What follows is a table of 12 crystals that contain scandium. The minimum optical phonon frequency, electronic permittivity and band gap in it were calculated at the PBEsol level with VASP.

```
crystal	min. optical phonon at Γ (cm⁻¹)	electronic relative permittivity	band gap (eV)
YScSi2O7 (C2)	126.5	3.459	4.720
ScOF (R-3m)	182.9	3.977	4.382
LuScAl2O6 (P-6m2)	-221.8	4.255	2.577
LuScAl2O6 (Imm2)	-77.9	4.383	3.800
Sc3InO6 (Cm)	69.1	4.641	3.502
BaSrScNbO6 (R3)	-33.8	5.124	2.923
ScGaBi2O6 (R-3)	99.5	6.372	2.636
Sc2Ti2O7 (Fd-3m)	-123.4	6.625	2.265
ScNbO4 (P-4m2)	-139.8	6.863	1.825
ScB3N4 (P3m1)	-43.7	7.157	1.460
Sc2AlInN4 (Pmm2)	-101.7	8.531	1.187
Sc2InBN4 (R-3m)	-512.7	10.216	1.147
```

- As a rough rule, crystals with a larger band gap here also tend to have a higher minimum optical phonon frequency, though not in every case.
- Compare LuScAl2O6 (P-6m2) with ScB3N4. Although LuScAl2O6 (P-6m2) has the larger band gap, 2.577 eV against 1.460 eV, its minimum optical phonon frequency of −221.8 cm⁻¹ is lower than that of ScB3N4, −43.7 cm⁻¹.
- The minimum optical phonon frequency ranges from −512.7 cm⁻¹ for Sc2InBN4 up to 182.9 cm⁻¹ for ScOF.
- Splitting the table helps here: 9 crystals contain oxygen, with a mean minimum optical phonon frequency of −13.2 cm⁻¹, while the others average −219.4 cm⁻¹.

In the phonon table, a negative frequency is how an imaginary frequency is reported. An imaginary mode tells you that the structure is not stable in this form. Keep in mind that calculations like these do not tell you whether all of these crystals can be made. Some of them exist only on paper.